# Films with (0001) faces that contain cobalt: calculated net spin moment per atom and work function

We report the net spin moment per atom and work function of 8 films with (0001) faces that contain cobalt. Every value results from a calculation with PBE in VASP.

```
crystal,crystal structure,film,net moment per atom (μB),work function (eV)
Co2Ag(0001),–,"7 Å, Co at the surface",1.22,4.8
Co(0001),P6_3/mmc,6.1 Å,1.65,4.9
Fe3CoNi(0001),–,"8 Å, Ni at the surface",2.10,4.4
Co2Rh(0001),–,"12 Å, Rh at the surface",1.27,5.2
Co5Ag2(0001),–,"14 Å, Ag at the surface",1.12,4.7
Co3Ir2(0001),–,"10 Å, Ir at the surface",1.13,5.4
Ti2Co(0001),–,"14 Å, Co at the surface",0.38,4.1
Fe3CoPt(0001),–,"8 Å, Pt at the surface",2.10,4.8
```

We find no clear trend linking the net spin moment per atom to the work function across these crystals.